### Crystals that contain gallium, with calculated minimum direct gap, elastic constant C44 and elastic constant C12

Listed below are 9 crystals that contain gallium together with their minimum direct gap, elastic constant C44 and elastic constant C12. The values come from LDA calculations performed in CP2K.

```
crystal,minimum direct gap (eV),C44 (GPa),C12 (GPa)
GaInTeSe (P3m1),0.3,10.74,24
GaInSeS (P6_3mc),0.7,9.55,28
Ga2AsP (P-4m2),1.0,63.94,28
AlGa2As3 (P3m1),0.8,39.60,44
GaBSbP (P3m1),0.9,51.52,50
YGaN2 (P3m1),1.2,31.55,98
GaBP2 (P-6m2),0.6,7.80,131
GaN (wurtzite),2.0,94.65,135
ScGa2InO6 (P-3m1),2.4,102.82,166
```

Among the crystals listed, ScGa2InO6 has the highest elastic constant C44, at 102.82 GPa, while GaBP2 has the lowest, at 7.80 GPa. The minimum direct gaps and elastic constants C44 broadly follow each other: where the minimum direct gap is larger, the elastic constant C44 is mostly higher too. YGaN2 and GaBSbP run counter to this tendency. YGaN2 has the larger minimum direct gap of the two, 1.2 eV against 0.9 eV, but a lower elastic constant C44, 31.55 GPa against 51.52 GPa.